### The net spin moment per atom and band gap on the k-point mesh of crystals that contain barium

We consider here 12 crystals that contain barium, whose net spin moment per atom and band gap on the k-point mesh were computed with r2SCAN in VASP and are listed in the table that follows. The crystal structures had previously been relaxed with PBE+U. A gap below 0.1 eV counts as zero.

\begin{tabular}{lrrr}
\hline
crystal & structure & net moment per atom (μB) & gap on the k-point mesh (eV) \\
\hline
Ba2Mn3F10 & C2/m & 0.000 & 3.4 \\
Ba3Fe2O5F2 & I4/mmm & 0.000 & 1.8 \\
BaCo2Ge2O7 & Cmcm & 0.000 & 1.5 \\
Ba2CrO4 & Pnma & 0.286 & 1.4 \\
Ba4Fe3F14 & P-62m & 0.190 & 1.3 \\
BaCrCuF7 & C2 & 0.200 & 1.1 \\
Ba2Co3AgO6 & Fmmm & 0.000 & 0.6 \\
Ba3Mn2O7 & I4/mmm & 0.516 & 0.0 \\
BaCr7O12 & Im-3 & 1.000 & 0.0 \\
Ba2VMnO6 & Fm-3m & 0.399 & 0.0 \\
Ba2CaMn3O9 & Cmm2 & 0.601 & 0.0 \\
Ba3VIr2O9 & P6\_3/mmc & 0.067 & 0.0 \\
\hline
\end{tabular}

The 3 crystals that contain chromium have a mean net spin moment per atom of 0.495 μB, the remainder one of 0.197 μB. On the whole, crystals with a larger net spin moment per atom have a smaller band gap on the k-point mesh, though the tendency is not without exceptions. Compare Ba2CrO4 with Ba2Co3AgO6. With 0.286 μB against 0.000 μB, Ba2CrO4 has a larger net spin moment per atom, yet its band gap on the k-point mesh of 1.4 eV is larger than the 0.6 eV of Ba2Co3AgO6.